Calculations with PBE, run in VASP 6.6.1, provide the work function and mean nearest-neighbour distance of the 9 films that contain antimony below.

```
crystal         crystal structure                     film  work function (eV)  mean nearest-neighbour distance (Å)
CaLaSb4(010)                    –   9 Å, La at the surface                3.67                                 3.02
GdScSb2(001)                    –  12 Å, Gd at the surface                4.06                                 2.96
YSb(001)                rock salt                   12.4 Å                4.09                                 3.06
Ga5Sb2As3(100)                 C2                    4.7 Å                4.10                                 2.59
GaSb(100)                   I-4m2                   16.6 Å                4.22                                 2.85
Sb4Te5Se(010)                  Cm                    6.3 Å                4.34                                 2.79
GeSb2(10-11)                    –  11 Å, Ge at the surface                4.39                                 2.86
CrSb2(010)                   Pnnm                    3.4 Å                4.62                                 2.82
B2SbAs(11-20)                 R3m                    5.4 Å                5.16                                 2.10
```

The table places B2SbAs(11-20) at the top in work function with 5.16 eV and CaLaSb4(010) at the bottom with 3.67 eV. A larger mean nearest-neighbour distance generally goes along with a smaller work function in this table, although the trend is not strict. Against the trend, the work function of GeSb2(10-11) is larger than that of Ga5Sb2As3(100), 4.39 eV against 4.10 eV, although its mean nearest-neighbour distance is larger, 2.86 Å against 2.59 Å.